### Crystals of three elements and their calculated Fermi velocity and density of states near the Fermi level

We consider 9 crystals of three elements. Their Fermi velocity and density of states near the Fermi level, given in the table, are results of PBEsol calculations carried out in CP2K 2026.2. The crystal structures used here had previously been relaxed with LDA. Unlike the other columns, the mean atomic mass is not calculated but obtained from the formula of each crystal.

```
crystal,structure,mean Fermi velocity (×10⁵ m/s),mean atomic mass (u),DOS within 0.2 eV of the Fermi level (states/eV per atom)
TaWN2,P3m1,2.746,98.2,0.76
Hf2CN,R-3m,9.549,95.7,0.21
CdHgS2,R-3m,4.351,94.3,0.30
ZrTaC2,R-3m,7.438,74.0,0.28
CoNiCu2,P4mm,3.634,61.2,0.67
NiPdSi2,P4mm,6.463,55.3,0.27
LiMg2Sn,Cm,9.755,43.6,0.31
CoNiSi2,P4mm,3.349,43.4,0.47
ZrTiN2,R-3m,7.052,41.8,0.37
```

A general tendency may be observed here: the higher the density of states near the Fermi level, the lower, as a rule, the Fermi velocity. Consider, as a counterexample, LiMg2Sn and NiPdSi2. The density of states near the Fermi level is 0.31 states/eV per atom for LiMg2Sn and 0.27 states/eV per atom for NiPdSi2, whereas the Fermi velocity is 9.755 ×10⁵ m/s and 6.463 ×10⁵ m/s, so the Fermi velocity of LiMg2Sn is higher despite its higher density of states near the Fermi level. The density of states near the Fermi level is highest for TaWN2, which reaches 0.76 states/eV per atom, and lowest for Hf2CN, which has 0.21 states/eV per atom.